The minimum direct gaps shown here for 13 crystals that contain oxygen were obtained by calculation, with vdW-DF3-opt1 as the method and Quantum ESPRESSO as the program. Before these calculations, the structures had been relaxed with a different method, HSE06. The column for mean atomic mass is determined by the formula alone, not by the calculations. Whether all of these crystals can be made is not something such calculations reveal. Some of them exist only on paper.

| crystal | structure | mean atomic mass (u) | minimum direct gap (eV) |
|---|---|---|---|
| W3MoO12 | I4mm | 52.47 | 0.4 |
| SnO2 | rutile | 50.24 | 1.0 |
| Zn2GaNO2 | Cmc2_1 | 41.08 | 1.1 |
| Bi2SO2 | Pnnm | 96.40 | 1.2 |
| Pb3O4 | Pbam | 97.94 | 1.6 |
| NbAlPb2O6 | Fm-3m | 63.03 | 2.6 |
| TiO2 | Pbcn | 26.62 | 2.7 |
| Ta2O5 | Cmmm | 63.13 | 2.8 |
| InBiO3 | R3c | 74.36 | 3.4 |
| MgTiO3 | R3c | 24.03 | 3.8 |
| La2MgSiO6 | R-3 | 42.62 | 4.3 |
| HfGeO4 | I4_1/a | 52.52 | 4.4 |
| YTaO4 | P2/c | 55.64 | 4.5 |

The minimum direct gap spans from 0.4 eV for W3MoO12 up to 4.5 eV for YTaO4. In this set, the minimum direct gap does not follow the mean atomic mass in any recognisable way.